## Results for crystals that contain zinc: effective electron mass and effective hole mass

For 16 crystals that contain zinc, the effective electron mass and effective hole mass were calculated with LDA, using GPAW. The results are given in the table below. Structural relaxation was done in advance with r2SCAN, and these calculations start from the relaxed structures. The mean atomic mass in the table is not a result of the calculations. It follows directly from the formula.

```
crystal      structure  electron mass (mₑ)  hole mass (mₑ)  mean atomic mass (u)
ZnGe2O5            P-1               0.250           2.701                  36.3
K6ZnTe4         P6_3mc               0.243           0.688                  73.7
MgZn3O4           Amm2               0.222           0.621                  35.6
HfZnN2            R-3m               0.557           0.589                  68.0
MgZnCd2O4           P1               0.130           0.385                  47.3
ZnBeCdHgS4          Cm               0.120           0.311                  64.5
ZnBeTe2         Pmc2_1               0.321           0.308                  82.4
Zn2Cd9HgS12         Cm               0.098           0.283                  72.0
ZnCd5SeS5           P2               0.092           0.258                  72.2
Zn2CdSe3        Cmc2_1               0.070           0.199                  80.0
Zn2CdHg2S5        Imm2               0.065           0.175                  80.5
MgZnSi2As4         I-4               0.090           0.170                  55.7
Zn3Te2Se          Imm2               0.071           0.168                  88.4
ZnCd3Te4            Pm               0.047           0.141                 114.1
ZnCd3Se4            Pm               0.044           0.135                  89.8
ZnSiAs2          I-42d               0.065           0.134                  60.8
```

In most cases, a larger effective electron mass goes together with a larger effective hole mass. One exception: ZnBeTe2 has a larger effective electron mass than MgZn3O4 (0.321 mₑ against 0.222 mₑ), while the effective hole mass of ZnBeTe2 is smaller (0.308 mₑ against 0.621 mₑ).